## Elastic constant C11, elastic constant C44 and mean nearest-neighbour distance across crystals with the zinc-blende structure

Table of elastic constant C11, elastic constant C44 and mean nearest-neighbour distance for 11 crystals with the zinc-blende structure. The calculations were done in CP2K with PBE+D3.

| crystal | C11 (GPa) | C44 (GPa) | mean nearest-neighbour distance (Å) |
|---|---|---|---|
| BAs | 267.70 | 147.4 | 2.0765 |
| InN | 161.77 | 77.7 | 2.1850 |
| AlAs | 106.90 | 53.1 | 2.4690 |
| GaAs | 101.93 | 52.0 | 2.4807 |
| InP | 88.12 | 41.1 | 2.5711 |
| GaBi | 59.39 | 28.2 | 2.7758 |
| CdS | 71.66 | 25.4 | 2.5445 |
| CdSe | 60.47 | 20.8 | 2.6556 |
| CdTe | 49.56 | 18.4 | 2.8330 |
| CuBr | 61.93 | 17.5 | 2.4425 |
| LiBr | 26.29 | 9.7 | 2.5038 |

The mean nearest-neighbour distance of CdTe is largest in the table at 2.8330 Å, while that of BAs is smallest at 2.0765 Å. In most cases the crystal with the larger mean nearest-neighbour distance has the lower elastic constant C11. Compare CdSe with LiBr: mean nearest-neighbour distance is 2.6556 Å and 2.5038 Å, elastic constant C11 is 60.47 GPa and 26.29 GPa. So CdSe has the larger mean nearest-neighbour distance but the higher elastic constant C11. Swapping one element for the next one down its group raises the mean nearest-neighbour distance each time: BAs 2.0765 Å, AlAs 2.4690 Å, GaAs 2.4807 Å.